## A table of density and volume per atom for crystals that contain palladium

I ran PBEsol+D3(BJ)+ATM calculations in GPAW 26.7.0 for 7 crystals that contain palladium, and the table below gives the density and volume per atom that came out of them. The mean atomic mass in the table is not a result of the calculations but follows directly from the formula.

```
crystal,density (g/cm³),mean atomic mass (u),volume per atom (Å³)
PdTe (NiAs type),9.56,117.0,20.3
InPd (CsCl type),11.06,110.6,16.6
TiPd (CsCl type),8.56,77.1,15.0
CuPd (Cmmm),10.86,85.0,13.0
Cu3Pd (Cu3Au type),10.29,74.3,12.0
Au3Pd (Cu3Au type),17.88,174.3,16.2
CoPd3 (Cu3Au type),11.68,94.5,13.4
```

The volume per atom ranges from 12.0 Å³ for Cu3Pd up to 20.3 Å³ for PdTe. The volume per atom follows the mean atomic mass fairly well, in the sense that crystals whose mean atomic mass is higher mostly have a larger volume per atom too. CuPd and TiPd go against the trend. With a mean atomic mass of 85.0 u, CuPd lies above TiPd at 77.1 u, while its volume per atom is smaller, at 13.0 Å³ against 15.0 Å³.